Point defects in crystals that contain silicon: calculated distance to the site's neighbours and change in volume per atom

This table collects the distance to the site's neighbours and change in volume per atom of 7 point defects in crystals that contain silicon. Each value was calculated in CP2K 2026.2 with LDA.

```
crystal    crystal structure                      defect  mean distance to neighbours (Å)  change in volume (%)
Si13Ge                   R3m                     7.69% P                            2.291                 -1.22
Si3Ge3Sn4               Imm2                      25% As                            2.472                 -2.77
SiTe2              CdI2 type  Ni-doped, cell of 27 atoms                            2.585                 -1.90
Si3GeC2                 Imm2                       10% B                            1.955                  1.63
Si                      Ia-3                    6.25% Bi                            2.696                  4.72
SiBi4Te7               P-3m1  Sb-doped, cell of 48 atoms                            3.095                 -0.30
NiSi                   P2_13                    6.25% Sn                            2.531                  2.81
```

The values in the table reveal no clear connection between change in volume per atom and distance to the site's neighbours. Of all entries, Si with 6.25% Bi shows the largest change in volume per atom and Si3Ge3Sn4 with 25% As the smallest, with values of 4.72 % and -2.77 %.